For 7 crystals that contain nitrogen, the Young's modulus and elastic constant C11 were calculated with revPBE+D3(BJ) in SIESTA 5.4.2 and are given below.

```
crystal,Young's modulus (GPa),C11 (GPa)
ZnSiN2 (R3m),239.66,341.90
ZnSiN2 (P3m1),223.95,308.83
MgGeN2 (R3m),163.64,245.87
ZnGeN2 (P3m1),165.79,236.95
MgSnN2 (R3m),133.09,211.10
ZnSnN2 (P3m1),131.27,205.81
H4NF (P6_3mc),14.01,41.64
```

In the table, H4NF has the lowest elastic constant C11, 41.64 GPa, and ZnSiN2 (R3m) the highest, 341.90 GPa. Across the table, Young's modulus and elastic constant C11 largely rise together. Compare ZnGeN2 and MgGeN2: Young's modulus 165.79 GPa and 163.64 GPa, elastic constant C11 236.95 GPa and 245.87 GPa. Despite the higher Young's modulus, ZnGeN2 has the lower elastic constant C11. Within one group, the elastic constant C11 falls with each heavier member of the series ZnSiN2 (P3m1) 308.83 GPa, ZnGeN2 236.95 GPa, ZnSnN2 205.81 GPa.